# Results for single layers: minimum direct gap and mean nearest-neighbour distance

For 8 single layers we compute the minimum direct gap and mean nearest-neighbour distance with PBE in GPAW. The table gives the values.

| crystal | minimum direct gap (eV) | mean nearest-neighbour distance (Å) |
|---|---|---|
| AlBi2SbTe6 | 0.881 | 2.928 |
| Sb4Te3Se2S | 0.942 | 2.899 |
| PtSn3S8 | 1.683 | 2.488 |
| HgSnTeSe | 1.278 | 2.724 |
| Y2S3 | 2.920 | 2.683 |
| InSbTeSe2 | 1.148 | 2.839 |
| Mg3SnO4 | 2.498 | 2.044 |
| Bi2Te2O | 1.269 | 2.824 |

The minimum direct gap spans from 0.881 eV for AlBi2SbTe6 to 2.920 eV for Y2S3. In most cases a larger minimum direct gap comes with a smaller mean nearest-neighbour distance. A comparison of Y2S3 and PtSn3S8 runs against this tendency. Y2S3 has the larger minimum direct gap of the two (2.920 eV against 1.683 eV), while its mean nearest-neighbour distance (2.683 Å) is larger than that of PtSn3S8 (2.488 Å). The 5 crystals that contain tellurium have a mean minimum direct gap of 1.104 eV, and the others have one of 2.367 eV.